# Calculated mean nearest-neighbour distance, maximum zone-centre phonon frequency without LO shift and density of crystals that contain nickel

The table lists the calculated mean nearest-neighbour distance, maximum zone-centre phonon frequency without LO shift and density of 11 crystals that contain nickel, obtained at the PET-OMat-S level with UPET.

| crystal | structure | mean nearest-neighbour distance (Å) | max. phonon at Γ, no LO shift (cm⁻¹) | density (g/cm³) |
|---|---|---|---|---|
| VNi2Sb | Heusler | 2.6269 | 177.2 | 8.6 |
| In3NiSn | Cm | 2.8389 | 201.3 | 7.3 |
| TaNi3 | Fm-3m | 2.5313 | 232.3 | 11.9 |
| Zn6Ni5Au | Pmmm | 2.5455 | 239.5 | 9.6 |
| AlNiCuAg | F-43m | 2.6023 | 264.0 | 7.9 |
| NiRuGe2 | P2_1/m | 2.4221 | 264.1 | 8.8 |
| InNi4 | P-6m2 | 2.5167 | 275.3 | 8.8 |
| AlNiCu2 | P2/m | 2.5023 | 327.8 | 7.3 |
| Al3NiCuRu | Amm2 | 2.5362 | 364.8 | 6.5 |
| V3NiSi4 | R3 | 2.3891 | 442.1 | 5.2 |
| La2NiSnO6 | P4/mmm | 2.1419 | 773.3 | 7.0 |

- Broadly, the crystals with the higher maximum zone-centre phonon frequencies without LO shift were those with the smaller mean nearest-neighbour distances.
- A counterexample came from Al3NiCuRu and NiRuGe2: with 364.8 cm⁻¹ the maximum zone-centre phonon frequency without LO shift of Al3NiCuRu was higher than the 264.1 cm⁻¹ of NiRuGe2, but its mean nearest-neighbour distance of 2.5362 Å was larger than 2.4221 Å.
- No crystal in the table exceeded the maximum zone-centre phonon frequency without LO shift of La2NiSnO6, which came to 773.3 cm⁻¹, and none fell below the 177.2 cm⁻¹ of VNi2Sb.